# Density and lattice parameter a of crystals of space group Pmn2_1 that contain tellurium

The density and lattice parameter a given here for 10 crystals of space group Pmn2_1 that contain tellurium were obtained by calculation, with PBE+D3(BJ) as the method and VASP 6.6.1 as the code. Unlike the other columns, the mean atomic mass comes from the formula of each crystal rather than from the calculations.

| crystal | density (g/cm³) | mean atomic mass (u) | a (Å) |
|---|---|---|---|
| TaIrTe4 | 9.68 | 147.3 | 3.764 |
| WMoTe4 | 8.94 | 131.7 | 3.484 |
| NbWTe4 | 8.77 | 131.2 | 3.503 |
| TaBiTe4 | 8.12 | 150.1 | 3.858 |
| CuSbTe2 | 7.54 | 110.1 | 3.792 |
| ZrMoTe4 | 7.45 | 116.3 | 3.488 |
| Mo2TeSe3 | 7.36 | 92.7 | 3.331 |
| VSbTe4 | 7.24 | 113.9 | 3.606 |
| VWTeS3 | 6.79 | 76.4 | 3.245 |
| ScNbTe2Se2 | 6.00 | 91.8 | 3.617 |

Comparing the columns shows that a higher density mostly accompanies a higher mean atomic mass, even if the pattern has exceptions. The comparison between TaBiTe4 and WMoTe4 departs from this pattern, since TaBiTe4 has the higher mean atomic mass, 150.1 u against 131.7 u, while its density is lower, 8.12 g/cm³ against 8.94 g/cm³.

Although its atoms are heavier, TaBiTe4 is the less dense of the two because they take up more room, with a volume per atom of 30.7 Å³ against 24.5 Å³ for WMoTe4. Since density is the mean atomic mass divided by the volume per atom, the larger volume accounts for the difference. The highest density in this set belongs to TaIrTe4 (9.68 g/cm³), and the lowest density belongs to ScNbTe2Se2 (6.00 g/cm³).